### Table of work function and density of states near the Fermi level for films with (111) faces

What follows is a table of work function and density of states near the Fermi level for 19 films with (111) faces, computed with Quantum ESPRESSO at the LDA level. The crystal structures used here had already been relaxed with PBEsol before these calculations were run.

\begin{tabular}{lrrrr}
\hline
crystal & crystal structure & film & work function (eV) & DOS within 0.2 eV of the Fermi level (states/eV per atom) \\
\hline
Pd(111) & fcc & 17.9 Å & 5.669 & 2.2 \\
Sc9InCd2(111) & – & 8 Å, Cd at the surface & 3.953 & 1.7 \\
Sc3In(111) & – & 8 Å, In at the surface & 3.956 & 1.7 \\
Rh(111) & – & 11 Å, Rh at the surface & 5.574 & 1.5 \\
La3Mg(111) & – & 9 Å, La at the surface & 3.254 & 1.3 \\
Pd2Rh3(111) & – & 11 Å, Pd at the surface & 5.449 & 1.3 \\
Rh3Ir2(111) & – & 11 Å, Ir at the surface & 5.869 & 1.3 \\
Au2Rh3(111) & – & 11 Å, Au at the surface & 5.571 & 1.1 \\
Ta(111) & bcc & 10.4 Å & 4.124 & 1.1 \\
ZrHfIr6(111) & – & 9 Å, Zr at the surface & 5.093 & 1.1 \\
HfIr3(111) & – & 9 Å, Hf at the surface & 5.134 & 1.1 \\
HfTaIr6(111) & – & 9 Å, Ta at the surface & 5.428 & 1.0 \\
La2MnGa6(111) & Fm-3m & 5.1 Å & 3.624 & 0.7 \\
Al2Au(111) & antifluorite & 6.9 Å & 4.597 & 0.6 \\
In(111) & bcc & 6.4 Å & 4.209 & 0.5 \\
In3Pt2Sn(111) & – & 15 Å, Sn at the surface & 4.550 & 0.5 \\
In2Pt(111) & – & 15 Å, In at the surface & 4.370 & 0.4 \\
NiSi2(111) & fluorite & 15.6 Å & 4.760 & 0.3 \\
Cu(111) & fcc & 10.3 Å & 5.214 & 0.3 \\
\hline
\end{tabular}

The work functions do not follow the densities of states near the Fermi level in any clear way across this set. Of all entries, Rh3Ir2(111) has the largest work function, at 5.869 eV, while La3Mg(111) has the smallest work function, at 3.254 eV. For the 4 crystals that contain rhodium, the mean work function comes to 5.616 eV, against 4.529 eV for the other entries.